Crystals that contain antimony compared by elastic constant C12 and elastic constant C13

Below are 17 crystals that contain antimony with their elastic constant C12 and elastic constant C13, all computed at the PET-OMat-S level using UPET.

| crystal | structure | C12 (GPa) | C13 (GPa) |
|---|---|---|---|
| GaCu3Ag3Sb | R3m | 82 | 58 |
| Zr2Co2BiSb | R3m | 62 | 78 |
| SrTiNi2Sb2 | R3m | 47 | 42 |
| Al2In4Sb3P3 | P3m1 | 31 | 26 |
| LiHgSnSb2 | P-4m2 | 49 | 24 |
| Co3Pd3Sb2 | P4mm | 109 | 112 |
| AlGa2InSb4 | P3m1 | 29 | 20 |
| BaHfBiSb | R3m | 22 | 39 |
| ZnAlSbSe | R3m | 30 | 27 |
| Ga2InSb3 | P6_3mc | 29 | 18 |
| CuSbS2 | P3m1 | 38 | 59 |
| ZnSiSb2 | I-42d | 35 | 36 |
| Bi2SbCl | R-3m | 61 | 28 |
| Ga3In3Sb2P4 | P3m1 | 32 | 31 |
| InPd2BiSb2 | R3m | 69 | 68 |
| Hf6AlBSb | P-6 | 60 | 89 |
| InB6Sb7 | R3m | 40 | 30 |

The highest elastic constant C13 in the table belongs to Co3Pd3Sb2 (112 GPa), the lowest to Ga2InSb3 (18 GPa). On the whole, entries whose elastic constant C13 is higher also show a higher elastic constant C12. Despite an elastic constant C13 of 39 GPa, higher than the 24 GPa of LiHgSnSb2, BaHfBiSb has an elastic constant C12 of 22 GPa, which is lower than the 49 GPa of LiHgSnSb2. Likewise, the elastic constant C12 of CuSbS2 is lower than that of Bi2SbCl (38 GPa against 61 GPa), even though CuSbS2 has the higher elastic constant C13, 59 GPa compared with 28 GPa. For GaCu3Ag3Sb and CuSbS2, the elastic constant C13 barely differs (58 GPa, 59 GPa), while the elastic constant C12 does (82 GPa, 38 GPa).